# Computed density, maximum atomic spin moment and mean nearest-neighbour distance of crystals that contain iodine

The table below lists the density, maximum atomic spin moment and mean nearest-neighbour distance of 10 crystals that contain iodine, calculated with LDA in CP2K. The mean atomic mass needs no calculation of this kind, since it is fixed by the formula of each crystal.

```
crystal       structure  density (g/cm³)  mean atomic mass (u)  max. spin moment of an atom (μB)  mean nearest-neighbour distance (Å)
MnPbI4             R-3m             6.14                128.29                               4.7                               3.0139
MnI2             P4/mmm             4.13                102.91                               4.6                               2.6881
VI2           CdI2 type             5.65                101.58                               3.2                               2.7804
Mn2BiSbSe4I2         Cm             6.55                101.03                               4.6                               2.6634
Cr2BiIBr2          Pmm2             6.43                 99.95                               3.7                               2.5655
MnCdPI               Cm             5.74                 81.31                               3.5                               2.4758
Cr2AsIBr2          Pmm2             5.43                 77.60                               3.5                               2.4932
Cr2SeI2O           Pmm2             5.57                 75.46                               3.4                               2.3561
CrCuIN              R3m             6.37                 64.11                               3.3                               2.0940
MgCuPI              R3m             4.66                 61.43                               0.0                               2.5366
```

There is a broad tendency for the mean atomic mass to follow the maximum atomic spin moment, so that a larger maximum atomic spin moment mostly comes with a higher mean atomic mass. Compare Cr2AsIBr2 with VI2. The former has the larger maximum atomic spin moment, 3.5 μB against 3.2 μB, but its mean atomic mass is lower, 77.60 u against 101.58 u. Of the crystals in the table, MnPbI4 has the largest maximum atomic spin moment, at 4.7 μB, and MgCuPI has the smallest, at 0.0 μB.